Films that contain silicon: mean nearest-neighbour distance, work function and density of states near the Fermi level

Let's start with the table. It has 6 films that contain silicon, and the mean nearest-neighbour distance, work function and density of states near the Fermi level for each come from calculations with PBE in the unnamed code.

```
crystal         crystal structure                     film  mean nearest-neighbour distance (Å)  work function (eV)  DOS within 0.2 eV of the Fermi level (states/eV per atom)
ZrTiSi2(010)                    –  14 Å, Zr at the surface                                2.523                 2.6                                                       0.57
Al4SiC2(11-20)               R-3m                    8.9 Å                                2.049                 4.1                                                       0.07
Ti5Al2Si3(010)                  –   9 Å, Al at the surface                                2.509                 4.2                                                       0.82
Ni2SiGe(010)                    –  12 Å, Ge at the surface                                2.305                 4.4                                                       0.51
Ti2SiGe(110)                 P2/m                    9.1 Å                                2.589                 4.5                                                       0.77
NiPdSi(10-10)               P-62m                   10.6 Å                                2.351                 4.7                                                       0.34
```

Now compare mean nearest-neighbour distance with density of states near the Fermi level: crystals with a larger mean nearest-neighbour distance mostly have a higher density of states near the Fermi level too. If you compare ZrTiSi2(010) with Ti5Al2Si3(010), it goes against the trend. ZrTiSi2(010) has the larger mean nearest-neighbour distance (2.523 Å against 2.509 Å), and still its density of states near the Fermi level (0.57 states/eV per atom) is lower than that of Ti5Al2Si3(010) (0.82 states/eV per atom). The density of states near the Fermi level spans from 0.07 states/eV per atom for Al4SiC2(11-20) up to 0.82 states/eV per atom for Ti5Al2Si3(010). For the density of states near the Fermi level, the 3 crystals that contain titanium give a mean of 0.72 states/eV per atom, and all the others a mean of 0.31 states/eV per atom.